**Results for crystals that contain rhodium: heat capacity at 300 K, Poisson's ratio, volume per atom and entropy at 298 K**

The table lists the heat capacity at 300 K, Poisson's ratio, volume per atom and entropy at 298 K of 17 crystals that contain rhodium. I calculated all values with PBEsol in VASP 6.6.1.

| crystal | structure | isobaric heat capacity at 300 K (J/(K·mol of atoms)) | Poisson's ratio | volume per atom (Å³) | entropy at 298 K (J/(K·mol of atoms)) |
|---|---|---|---|---|---|
| YRh | CsCl type | 24.76 | 0.361 | 19.3 | 38.99 |
| Pt3Rh | Cu3Au type | 25.60 | 0.349 | 14.6 | 37.99 |
| ScRh | CsCl type | 23.63 | 0.335 | 16.2 | 31.03 |
| Al3PtRhIr | P4mm | 23.24 | 0.322 | 13.7 | 30.25 |
| AgRh3 | Cu3Au type | 25.51 | 0.320 | 14.2 | 35.28 |
| RhSe2 | Pa-3 | 24.28 | 0.309 | 17.9 | 33.62 |
| Al2NiRh | P4/mmm | 22.96 | 0.304 | 12.5 | 25.81 |
| SrRh2P2 | I4/mmm | 23.54 | 0.303 | 17.8 | 31.67 |
| Zn3AlRh4 | Im-3m | 23.90 | 0.299 | 13.1 | 30.05 |
| ScAlRh2 | P4/mmm | 23.25 | 0.297 | 14.6 | 27.58 |
| Al4RhIr3 | Im-3m | 22.71 | 0.291 | 13.3 | 26.50 |
| AlRh | CsCl type | 22.71 | 0.288 | 13.1 | 24.92 |
| CaRh2P2 | I4/mmm | 23.35 | 0.275 | 15.3 | 27.25 |
| Rb2NaRhF6 | Fm-3m | 22.75 | 0.270 | 15.2 | 30.71 |
| BaRh2P2 | I4/mmm | 23.49 | 0.267 | 19.2 | 31.56 |
| Al3RhRu2 | P-3m1 | 22.72 | 0.265 | 13.1 | 24.89 |
| Sc2Al5Rh | I4/mmm | 23.18 | 0.226 | 16.3 | 26.26 |

Crystals with a higher entropy at 298 K mostly have a higher heat capacity at 300 K as well. The tendency does not hold for Rb2NaRhF6 and CaRh2P2. With 30.71 J/(K·mol of atoms) against 27.25 J/(K·mol of atoms), Rb2NaRhF6 has the higher entropy at 298 K, but its heat capacity at 300 K, 22.75 J/(K·mol of atoms), is lower than that of CaRh2P2, 23.35 J/(K·mol of atoms). Averaged over the 8 crystals that contain aluminium, the heat capacity at 300 K is 23.08 J/(K·mol of atoms). For the rest it is 24.10 J/(K·mol of atoms).